# Crystals that contain lutetium: maximum zone-centre phonon frequency without LO shift, density and Poisson's ratio

For 12 crystals that contain lutetium I calculated the maximum zone-centre phonon frequency without LO shift, density and Poisson's ratio with PBEsol, using the unnamed plane-wave code. The results are in the table below.

\begin{tabular}{lrrr}
\hline
crystal & max. phonon at Γ, no LO shift (cm⁻¹) & density (g/cm³) & Poisson's ratio \\
\hline
LuYO3 (R3c) & 597.2 & 7.494 & 0.3050 \\
LuNbO4 (P2\_1) & 761.6 & 7.992 & 0.2842 \\
Lu2AlGaO6 (R3) & 662.5 & 8.010 & 0.3113 \\
LuYTa2O8 (C2) & 806.6 & 8.773 & 0.3000 \\
Lu3YNi4Sb4 (P-43m) & 219.3 & 9.300 & 0.2400 \\
Lu5Y2GaN8 (P4/mmm) & 565.3 & 9.835 & 0.1998 \\
LuZrN2 (R-3m) & 565.7 & 9.952 & 0.2023 \\
LuTaO4 (P2\_1) & 787.7 & 10.140 & 0.2814 \\
LuZrHf2 (Pmm2) & 154.0 & 11.309 & 0.2471 \\
LuNi2 (cubic Laves) & 297.5 & 11.494 & 0.3133 \\
Lu4Zn2CuIr (R-3m) & 153.5 & 11.764 & 0.2934 \\
LuAu (CsCl type) & 90.0 & 14.674 & 0.3269 \\
\hline
\end{tabular}

Of all entries, LuYTa2O8 has the highest maximum zone-centre phonon frequency without LO shift, at 806.6 cm⁻¹, and LuAu has the lowest, at 90.0 cm⁻¹. I see a general tendency for a higher density to go with a lower maximum zone-centre phonon frequency without LO shift.

One case against the trend: for LuYTa2O8 the density is 8.773 g/cm³ and the maximum zone-centre phonon frequency without LO shift is 806.6 cm⁻¹, for LuYO3 the density is 7.494 g/cm³ and the maximum zone-centre phonon frequency without LO shift is 597.2 cm⁻¹. The higher density here comes with the higher maximum zone-centre phonon frequency without LO shift. LuTaO4 and Lu3YNi4Sb4 likewise do not fit. Of the two, LuTaO4 has the higher density, 10.140 g/cm³ as opposed to 9.300 g/cm³, yet I get a maximum zone-centre phonon frequency without LO shift of 787.7 cm⁻¹ for LuTaO4, which is higher than the 219.3 cm⁻¹ of Lu3YNi4Sb4. Mean maximum zone-centre phonon frequency without LO shift: 723.1 cm⁻¹ for the 5 crystals that contain oxygen, 292.2 cm⁻¹ for all others.

These calculations say nothing about whether every crystal listed here can actually be made, and some are known only on paper.